Band gap, mean nearest-neighbour distance and formation energy for a set of crystals of space group P6_3mc that contain sulfur

For 7 crystals of space group P6_3mc that contain sulfur, the table gives the band gap, mean nearest-neighbour distance and formation energy as obtained from r2SCAN+rVV10 calculations carried out with VASP. No calculation enters the mean atomic mass. It follows from the formula of each crystal.

```
crystal	band gap (eV)	mean nearest-neighbour distance (Å)	formation energy (eV/atom)	mean atomic mass (u)
SnSeS	1.016	2.631	-0.4942	76.58
WTeS	0.732	2.526	-0.4613	114.50
PtSeS	0.599	2.442	-0.4670	102.04
MoTeS	0.596	2.523	-0.6233	85.20
SrSnS3	0.442	2.640	-1.1670	60.50
MoSeS	0.000	2.460	-0.6370	68.99
ReTeS	0.000	2.498	-0.0775	115.29
```

- Of the crystals listed, ReTeS has the highest formation energy, -0.0775 eV/atom, and SrSnS3 the lowest, -1.1670 eV/atom.
- If the crystals are compared in pairs, the one with the higher formation energy mostly has the higher mean atomic mass too.
- The trend does not hold for SnSeS and MoTeS. With -0.4942 eV/atom, SnSeS has the higher formation energy (against -0.6233 eV/atom for MoTeS), but its mean atomic mass is lower: 76.58 u against 85.20 u.